The chgnet package calculations at the CHGNet 0.3.0 level gave the lattice parameter a and density of the 9 crystals of space group P4_2/mnm listed here. Mean atomic mass comes from the formula, not from the calculations.

```
crystal  a (Å)  mean atomic mass (u)  density (g/cm³)
Li2MnF6  4.653                  20.3             3.14
MoO2     4.761                  42.6             5.80
MgTa2O6  4.780                  53.6             7.57
SnO2     4.835                  50.2             6.62
CaTa2O6  4.923                  55.3             7.12
ZrO2     4.946                  41.1             5.12
ZnO      5.597                  40.7             5.23
MgO      5.605                  20.2             2.57
CdO      6.185                  64.2             6.02
```

The lattice parameter a ranges from 4.653 Å for Li2MnF6 to 6.185 Å for CdO. Lattice parameter a and density show no clear relation in this table. The density of ZnO is 5.23 g/cm³, that of MgO 2.57 g/cm³, although their lattice parameter a is nearly the same (5.597 Å against 5.605 Å).